## The minimum direct gaps of crystals of space group C2/m from calculation

We calculated the minimum direct gaps of 9 crystals of space group C2/m with rSCAN in GPAW and list the results below. The crystal structures had been relaxed beforehand with r2SCAN. The column of mean atomic mass is fixed by the composition and does not depend on the calculations.

| crystal | mean atomic mass (u) | minimum direct gap (eV) |
|---|---|---|
| LiPSe2 | 48.96 | 0.23 |
| AgPSe2 | 74.20 | 0.30 |
| NaPSe2 | 52.98 | 0.86 |
| ScInCu2O4 | 43.86 | 1.59 |
| Y3ScGa2N6 | 44.60 | 1.73 |
| LaSc4InN6 | 43.13 | 1.79 |
| YSc4InN6 | 38.97 | 1.85 |
| ScGa2In3N6 | 51.08 | 1.91 |
| NaN3 | 16.25 | 4.86 |

Ordered by minimum direct gap, the crystals fall roughly into the reverse order of mean atomic mass. ScGa2In3N6 is an exception: its minimum direct gap is larger than that of ScInCu2O4 (1.91 eV against 1.59 eV), yet its mean atomic mass is higher (51.08 u against 43.86 u).